# Calculated band gap and formation energy of crystals that contain barium

The band gap and formation energy of 12 crystals that contain barium follow, all computed in GPAW with PBEsol.

| crystal | band gap (eV) | formation energy (eV/atom) |
|---|---|---|
| BaNbIr6Si4 (P6/mmm) | 0.0 | −0.41 |
| BaGa2Au3 (P-3m1) | 0.0 | −0.49 |
| BaCdPt (P-6m2) | 0.0 | −0.50 |
| BaScGeH (P-6m2) | 0.0 | −0.59 |
| BaCaPd2Si2 (Pmm2) | 0.0 | −0.62 |
| BaSrPt2AsP (P-3m1) | 0.0 | −1.01 |
| Ba2HfSnSe6 (P-3m1) | 0.0 | −1.29 |
| BaCdAsF (P4/nmm) | 0.9 | −1.86 |
| BaCdWMoO8 (I-4) | 2.6 | −2.17 |
| Ba3Ti2PbO9 (Cmmm) | 1.5 | −2.69 |
| BaPbF6 (R-3m) | 3.0 | −2.71 |
| BaSr4O5 (Immm) | 2.4 | −2.72 |

As a rule, where the formation energy is higher, the band gap is smaller. Compare BaCdWMoO8 with Ba3Ti2PbO9: the formation energy of BaCdWMoO8 is higher at −2.17 eV/atom (against −2.69 eV/atom), but its band gap of 2.6 eV is larger than the 1.5 eV of Ba3Ti2PbO9.

The formation energy ranges from −2.72 eV/atom for BaSr4O5 to −0.41 eV/atom for BaNbIr6Si4. With almost equal formation energies (−2.69 eV/atom and −2.71 eV/atom), Ba3Ti2PbO9 and BaPbF6 still differ clearly in band gap: 1.5 eV against 3.0 eV. The mean formation energy is −2.53 eV/atom for the 3 crystals that contain oxygen and −1.05 eV/atom for all others.